### Calculated shear modulus, transverse speed of sound and Poisson's ratio of crystals of three elements

Listed below are 9 crystals of three elements together with their shear modulus, transverse speed of sound and Poisson's ratio, as calculated in UPET 0.3.1 at the PET-OMat-S level.

```
crystal            shear modulus (GPa)  transverse speed of sound (km/s)  Poisson's ratio
AgBiS (Pnma)                         7                              1.01           0.4042
La3InB (Pm-3m)                      17                              1.72           0.3207
NaLi2As (Heusler)                   24                              2.94           0.2098
Ge4SeS3 (Cmmm)                      34                              2.71           0.2606
Al2NiPt (Pmn2_1)                    49                              2.32           0.3503
TiNbGe2 (Pmmm)                      50                              2.64           0.3345
Cu2RhIr (P3m1)                      91                              2.63           0.3039
ZrSiS (P4/nmm)                      92                              4.33           0.2138
Ti4NbN5 (I4/m)                     151                              5.05           0.2688
```

The Poisson's ratio and the transverse speed of sound tend to move in opposite directions: a higher Poisson's ratio mostly goes with a lower transverse speed of sound. The trend does not hold for Ti4NbN5 and NaLi2As. Although the Poisson's ratio of Ti4NbN5 is higher (0.2688 against 0.2098), its transverse speed of sound of 5.05 km/s is higher than the 2.94 km/s of NaLi2As. For the Poisson's ratio, the extremes are AgBiS (0.4042) and NaLi2As (0.2098), the former being the highest and the latter the lowest.